## A computational survey of defect formation energy, maximum shift of a host atom and outward shift of the neighbours in point defects in crystals that contain gallium

The table gives the defect formation energy, maximum shift of a host atom and outward shift of the neighbours of 9 point defects in crystals that contain gallium, all of which I computed at the PET-OMat-S+D3(BJ) level using UPET.

```
crystal      crystal structure                                              defect  defect formation energy (eV)  max. shift of a host atom (Å)  mean outward shift of neighbours (Å)
Ga3InTe4                  P3m1   In-on-Ga antisite (site 2 of 3), cell of 32 atoms                         0.114                           0.18                                 0.127
CsGaS2                    C2/c                         S vacancy, cell of 31 atoms                         2.575                           0.28                                -0.165
Ga8Se7S                   P3m1          Ga vacancy (site 5 of 8), cell of 47 atoms                         2.545                           1.22                                -0.634
GaTlSeS                   P3m1         Se vacancy (next to 3 Tl), cell of 31 atoms                         0.960                           0.99                                -0.211
Li3AlGa2O6                C2/m                 Al-on-Ga antisite, cell of 36 atoms                        -3.033                           0.07                                -0.065
AlGa3In3Sb7                R3m   Ga-on-Sb antisite (site 6 of 7), cell of 42 atoms                         0.973                           0.20                                -0.157
AlGa2As3                  P3m1   Al-on-Ga antisite (site 2 of 2), cell of 24 atoms                        -0.236                           0.01                                -0.007
GaIn2Sb2As                  Pm  Ga-on-As antisite (next to 4 In), cell of 24 atoms                         1.477                           0.07                                -0.017
GaInS2                   P-6m2          S vacancy (next to 3 In), cell of 31 atoms                         2.157                           0.25                                -0.245
```

The Ga vacancy in Ga8Se7S shows the largest maximum shift of a host atom in the table, 1.22 Å, while the Al-on-Ga antisite in AlGa2As3 shows the smallest, 0.01 Å. Crystals with a larger maximum shift of a host atom tend to have a smaller outward shift of the neighbours. Compare the In-on-Ga antisite in Ga3InTe4 and the Al-on-Ga antisite in Li3AlGa2O6. The maximum shift of a host atom of the In-on-Ga antisite in Ga3InTe4 is larger (0.18 Å against 0.07 Å), but its outward shift of the neighbours is larger (0.127 Å against -0.065 Å), contrary to the tendency. I find a mean maximum shift of a host atom of 0.69 Å for the 4 crystals that contain sulfur, and of 0.11 Å for all others.

Here the defects carry no charge, and atoms removed or added are exchanged with the pure elements.